Films that contain copper and their calculated surface energy and mean nearest-neighbour distance

Below, surface energy and mean nearest-neighbour distance for 18 films that contain copper. All of it was calculated in UPET at the PET-OMat-S level.

| crystal | crystal structure | film | surface energy (J/m²) | mean nearest-neighbour distance (Å) |
|---|---|---|---|---|
| CuAgBr2(11-20) | P3m1 | 6.3 Å | -0.01 | 2.47 |
| CsRb3CuIrC4(11-20) | P3m1 | 10.9 Å | 0.21 | 2.12 |
| Cu3Ge(100) | Pmmn | 6.2 Å | 0.97 | 2.58 |
| LuInCu2(110) | Heusler | 6.8 Å | 1.16 | 2.77 |
| AlCu(11-20) | WC type | 9.7 Å | 1.20 | 2.52 |
| AlNiCuAg(110) | P4mm | 4.1 Å | 1.27 | 2.50 |
| Al5FeCu4(010) | C2/m | 4.0 Å | 1.36 | 2.48 |
| MgTiCu2(110) | P4/mmm | 6.6 Å | 1.37 | 2.59 |
| ZnCu2(100) | I4/mmm | 3.9 Å | 1.48 | 2.50 |
| CoCuSi2(100) | Pmn2_1 | 8.5 Å | 1.55 | 2.26 |
| Cu5Ir(100) | C2/m | 12.5 Å | 1.62 | 2.56 |
| Zr2Cu(110) | C2/m | 9.0 Å | 1.62 | 2.67 |
| ZnCu4(110) | I4/m | 12.3 Å | 1.69 | 2.52 |
| TiCu2Mo(100) | Pmn2_1 | 8.8 Å | 1.69 | 2.50 |
| NiCu2Pt(010) | Cm | 5.3 Å | 1.90 | 2.48 |
| Al2CuIr(10-10) | P6_3mc | 10.8 Å | 1.96 | 2.49 |
| CoCu2Ru(11-20) | P3m1 | 6.4 Å | 2.11 | 2.46 |
| Ni2Cu3(001) | C2/m | 7.9 Å | 2.39 | 2.44 |

The surface energy spans from CuAgBr2(11-20), at -0.01 J/m², to Ni2Cu3(001), at 2.39 J/m². Plot surface energy against mean nearest-neighbour distance for this set and you get a scatter without an obvious trend. With mean nearest-neighbour distance values of 2.47 Å and 2.49 Å, CuAgBr2(11-20) and Al2CuIr(10-10) are close. Their surface energies, -0.01 J/m² and 1.96 J/m², are far apart.